**Values of mean nearest-neighbour distance, Young's modulus, bulk modulus and density of states near the Fermi level for crystals that contain tungsten**

The table lists mean nearest-neighbour distance, Young's modulus, bulk modulus and density of states near the Fermi level for 10 crystals that contain tungsten. All values were calculated with PBE in the unnamed code.

| crystal | structure | mean nearest-neighbour distance (Å) | Young's modulus (GPa) | bulk modulus (GPa) | DOS within 0.2 eV of the Fermi level (states/eV per atom) |
|---|---|---|---|---|---|
| ReW3 | P2/m | 2.7319 | 378.7 | 316.9 | 0.7 |
| NbW | CsCl type | 2.8060 | 210.4 | 232.7 | 0.6 |
| W2Mo5 | C2/m | 2.7395 | 333.1 | 272.5 | 0.6 |
| WMo | CsCl type | 2.7468 | 346.9 | 282.1 | 0.5 |
| Nb2V2WMo | C2/m | 2.7248 | 207.1 | 211.1 | 0.5 |
| NbWMo2 | Cmm2 | 2.7340 | 286.4 | 246.6 | 0.5 |
| RuWO4 | Cmmm | 1.9728 | 286.4 | 248.8 | 0.5 |
| HfAlWC | R3m | 2.3308 | 185.6 | 166.1 | 0.5 |
| HfWC2 | P4/mmm | 2.2369 | 487.9 | 297.1 | 0.4 |
| WSi3C4 | P3m1 | 1.9125 | 359.3 | 219.5 | 0.2 |

Of the crystals in the table, NbW has the largest mean nearest-neighbour distance, at 2.8060 Å. The smallest mean nearest-neighbour distance belongs to WSi3C4, at 1.9125 Å. The table shows a tendency. As the density of states near the Fermi level grows, the mean nearest-neighbour distance mostly grows as well. The tendency fails for ReW3 and WMo. The density of states near the Fermi level is 0.7 states/eV per atom for ReW3 and 0.5 states/eV per atom for WMo. The mean nearest-neighbour distance is 2.7319 Å for ReW3 and 2.7468 Å for WMo, so that of ReW3 is smaller.